### Calculated densities of states near the Fermi level of crystals that contain zirconium

The table below lists the densities of states near the Fermi level of 7 crystals that contain zirconium, calculated with TPSS in VASP. The crystal structures used in these calculations had previously been relaxed with PBEsol. The column for mean atomic mass is derived from the chemical formulae rather than from the calculations.

| crystal | structure | mean atomic mass (u) | DOS within 0.2 eV of the Fermi level (states/eV per atom) |
|---|---|---|---|
| ZrNiH2 | Cmmm | 38 | 0.444 |
| ZrNbO4 | P-4m2 | 41 | 0.643 |
| ZrAl3 | Cu3Au type | 43 | 0.444 |
| Zr2TiNbSi4 | Pmm2 | 54 | 0.447 |
| Zr3Cu4Si2 | P-62m | 65 | 0.378 |
| ZrVWC2 | R3m | 70 | 0.329 |
| ZrHf3N2 | Amm2 | 109 | 0.425 |

Crystals with a higher density of states near the Fermi level tend to have a lower mean atomic mass, although the trend is not without exceptions. Zr2TiNbSi4 and ZrNiH2 go against this tendency. Zr2TiNbSi4 has the higher density of states near the Fermi level of the two (0.447 states/eV per atom against 0.444 states/eV per atom). Yet its mean atomic mass is higher: 54 u against 38 u. The density of states near the Fermi level ranges from 0.329 states/eV per atom for ZrVWC2 to 0.643 states/eV per atom for ZrNbO4.